We start with a table of 12 crystals that contain indium. Its columns show the volume per atom, longitudinal speed of sound and Poisson's ratio, each calculated with VASP at the BEEF-vdW level.

```
crystal        structure  volume per atom (Å³)  longitudinal speed of sound (km/s)  Poisson's ratio
Ba3InO             Pm-3m                34.147                                 3.1             0.29
InTlAg2S4            I-4                26.609                                 3.4             0.37
AlGaIn2Sb4         P-4m2                33.901                                 3.7             0.27
In2Rh       antifluorite                22.285                                 3.8             0.36
InAgS2             I-42d                25.906                                 3.8             0.36
In2Rh             P4/mmm                22.288                                 4.0             0.30
InCuSeS             Pmm2                24.151                                 4.1             0.32
InCuSeS               Pm                24.142                                 4.1             0.32
In2Co             P4/mmm                20.241                                 4.2             0.28
CuInS2             P-4m2                22.309                                 4.5             0.32
Y3InO              Pm-3m                22.108                                 4.9             0.26
InFeCo2          Heusler                13.514                                 5.1             0.32
```

The volume per atom ranges from 13.514 Å³ for InFeCo2 up to 34.147 Å³ for Ba3InO. The longitudinal speed of sound and the volume per atom tend to move in opposite directions in this table, although not without exception. Not every pair follows this. The volume per atom of InCuSeS (Pmm2) (24.151 Å³) is larger than that of In2Rh (antifluorite) (22.285 Å³), even though InCuSeS (Pmm2) has a higher longitudinal speed of sound, 4.1 km/s against 3.8 km/s.